Computed elastic constant C12, Poisson's ratio and longitudinal speed of sound of crystals that contain indium

The table below lists the elastic constant C12, Poisson's ratio and longitudinal speed of sound of 8 crystals that contain indium, calculated with RPBE in SIESTA.

| crystal | structure | C12 (GPa) | Poisson's ratio | longitudinal speed of sound (km/s) |
|---|---|---|---|---|
| Sc3InN4 | P4/mmm | 47.6 | 0.21 | 7.99 |
| In4AsP3 | P-43m | 39.6 | 0.27 | 4.47 |
| InAs | Pa-3 | 27.8 | 0.27 | 3.69 |
| In2AsP | P3m1 | 34.1 | 0.27 | 4.20 |
| In4Sb3As | P-43m | 27.1 | 0.27 | 3.46 |
| In4AsN3 | P-43m | 66.0 | 0.31 | 4.65 |
| ScInO3 | R32 | 127.4 | 0.31 | 6.60 |
| GaInCu2O4 | P-3m1 | 65.6 | 0.37 | 5.15 |

As a rule, a higher elastic constant C12 goes with a higher longitudinal speed of sound in this table, with some exceptions. Compare In4AsN3 and Sc3InN4: the elastic constant C12 is higher for In4AsN3 (66.0 GPa, against 47.6 GPa), but the longitudinal speed of sound is lower (4.65 km/s, against 7.99 km/s). The elastic constant C12 ranges from 27.1 GPa for In4Sb3As to 127.4 GPa for ScInO3.